Below are 6 crystals of space group Fddd with their formation energy and Debye temperature. We computed them with PET-OMat-S, using UPET.

```
crystal  formation energy (eV/atom)  elastic Debye temperature (K)
Al2Co                       -0.4206                          434.3
VPdPt                       -0.4390                          352.1
Al2Ru                       -0.6591                          532.0
TiSi2                       -0.5517                          687.5
TaSi2                       -0.4692                          498.5
RuB2                        -0.0996                          772.5
```

Across the table, the formation energy ranges from -0.6591 eV/atom for Al2Ru to -0.0996 eV/atom for RuB2. In this set, the formation energy does not follow the Debye temperature in any clear way.